### Table of volume per atom and formation energy for crystals of four elements

Calculations with PBEsol in VASP gave the volume per atom and formation energy of 17 crystals of four elements, which are collected in this table. Unlike the other columns, the mean atomic mass followed directly from the chemical formula.

| crystal | volume per atom (Å³) | mean atomic mass (u) | formation energy (eV/atom) |
|---|---|---|---|
| Cs2GeSnI6 (P4/mmm) | 43.43 | 121.86 | −1.050 |
| AuHgTeI (Pmma) | 32.15 | 163.01 | −0.154 |
| GaCu2AgTe4 (I-42m) | 26.81 | 101.89 | −0.105 |
| Ge4TeSe2S (Cm) | 22.38 | 76.02 | −0.196 |
| Cu2AgSbS4 (I-42m) | 20.29 | 60.62 | −0.207 |
| ZrHfSeO3 (Pmm2) | 15.57 | 66.11 | −2.842 |
| BaY2PdO5 (Immm) | 14.26 | 55.73 | −2.613 |
| Nb2WMoO10 (P-4m2) | 13.96 | 44.69 | −2.337 |
| TiTaMoSi6 (P2) | 13.79 | 54.81 | −0.614 |
| LaSc2BiO6 (R32) | 13.03 | 53.38 | −3.004 |
| Sr2AlBiO6 (Fm-3m) | 12.55 | 50.72 | −2.352 |
| Ni5Ru3Si2Ge2 (P3m1) | 11.90 | 66.51 | −0.364 |
| TiCo6Si5Ge (P-6m2) | 11.58 | 47.27 | −0.610 |
| Hf2SiSnO8 (Pmmm) | 11.30 | 52.65 | −2.796 |
| Hf4NbCrN6 (P-3m1) | 10.68 | 78.58 | −1.620 |
| ScAl3B2N6 (Cm) | 10.13 | 19.30 | −1.038 |
| Nb3CrMoN5 (P3m1) | 9.99 | 49.67 | −1.018 |

- The mean atomic mass tended to follow the volume per atom. Crystals whose volume per atom was larger generally showed a higher mean atomic mass.
- Nb2WMoO10 and Hf4NbCrN6 went against this. With a volume per atom of 13.96 Å³, Nb2WMoO10 exceeded Hf4NbCrN6, at 10.68 Å³, yet the mean atomic mass of Nb2WMoO10 was 44.69 u and thus lower than the 78.58 u of Hf4NbCrN6.
- The largest volume per atom in the table, 43.43 Å³, was found for Cs2GeSnI6. The smallest, 9.99 Å³, was found for Nb3CrMoN5.